### Computed density and volume per atom across crystals of 5 elements

For 10 crystals of 5 elements I computed the density and volume per atom with PET-MAD-S 1.6 in UPET, and the results are collected in the table below. The mean atomic mass does not depend on the calculations at all, as it is fixed by the formula.

\begin{tabular}{lrrrr}
\hline
crystal & structure & mean atomic mass (u) & density (g/cm³) & volume per atom (Å³) \\
\hline
SnPb4Te3SeS & Imm2 & 144 & 7.5 & 32.0 \\
Ti4NbRuC3N3 & Pm & 39 & 6.3 & 10.1 \\
LiLu4CuAg2S8 & Cm & 78 & 6.1 & 21.2 \\
Cs2Pb2IBr2Cl3 & Pmm2 & 107 & 4.4 & 40.6 \\
Mg5HgTe2Se3S & Cm & 71 & 4.1 & 28.5 \\
Cd2Cu4Si2Te3Se5 & Cm & 82 & 5.5 & 24.9 \\
ScAlGaInS6 & Cm & 45 & 3.3 & 22.4 \\
HfTiSnPbO6 & F-43m & 65 & 8.3 & 13.0 \\
KNaPbPN & Pmm2 & 63 & 4.0 & 26.2 \\
Cd2Pb2TeSe2S & P4/mmm & 120 & 7.3 & 27.1 \\
\hline
\end{tabular}

Crystals with a higher mean atomic mass tend to have a larger volume per atom as well, though the trend is not strict. This does not hold for LiLu4CuAg2S8 and KNaPbPN: the mean atomic mass of LiLu4CuAg2S8 is higher (78 u compared with 63 u), but its volume per atom is smaller, 21.2 Å³ against 26.2 Å³. Cs2Pb2IBr2Cl3 has the largest volume per atom in the table at 40.6 Å³, while Ti4NbRuC3N3 has the smallest at 10.1 Å³.